## Crystals of space group I-4m2 compared by shear modulus and elastic constant C44

Below are shear modulus and elastic constant C44 for 16 crystals of space group I-4m2. All values come from LDA calculations run in GPAW.

<table>
<tr><th>crystal</th><th>shear modulus (GPa)</th><th>C44 (GPa)</th></tr>
<tr><td>Al2GaSbAs2</td><td>37.3</td><td>47</td></tr>
<tr><td>Si2Ge3Sn</td><td>48.1</td><td>58</td></tr>
<tr><td>Be2CdS3</td><td>41.8</td><td>50</td></tr>
<tr><td>GaB2SbAs2</td><td>75.5</td><td>89</td></tr>
<tr><td>AlGa2SbP2</td><td>42.6</td><td>53</td></tr>
<tr><td>Zn2CdS3</td><td>29.4</td><td>40</td></tr>
<tr><td>CdHg2S3</td><td>16.8</td><td>25</td></tr>
<tr><td>AlGa2AsP2</td><td>48.1</td><td>61</td></tr>
<tr><td>Al3SbAs2</td><td>36.6</td><td>47</td></tr>
<tr><td>ZrGeO4</td><td>58.3</td><td>40</td></tr>
<tr><td>In2BAsP2</td><td>34.7</td><td>43</td></tr>
<tr><td>In3SbAs2</td><td>25.8</td><td>34</td></tr>
<tr><td>HfGeO4</td><td>62.5</td><td>44</td></tr>
<tr><td>Al2BAs2P</td><td>55.9</td><td>67</td></tr>
<tr><td>Sc2SeO2</td><td>29.8</td><td>15</td></tr>
<tr><td>MgCd2Te2S</td><td>14.5</td><td>19</td></tr>
</table>

- Crystals with higher shear moduli mostly have higher elastic constants C44 as well.
- Compare ZrGeO4 and Be2CdS3. With 58.3 GPa, the shear modulus of ZrGeO4 is higher than the 41.8 GPa of Be2CdS3, yet its elastic constant C44, 40 GPa, is lower than 50 GPa.
- HfGeO4 and AlGa2SbP2 also run against the trend. The shear modulus of HfGeO4 is higher (62.5 GPa against 42.6 GPa), but the elastic constant C44 of HfGeO4, 44 GPa, is lower than the 53 GPa found for AlGa2SbP2.
- Splitting the table by whether the crystals contain cadmium gives a mean shear modulus of 25.6 GPa for those 4 and 46.3 GPa for the others.
- GaB2SbAs2 and MgCd2Te2S mark the two ends of the range in shear modulus, with 75.5 GPa and 14.5 GPa.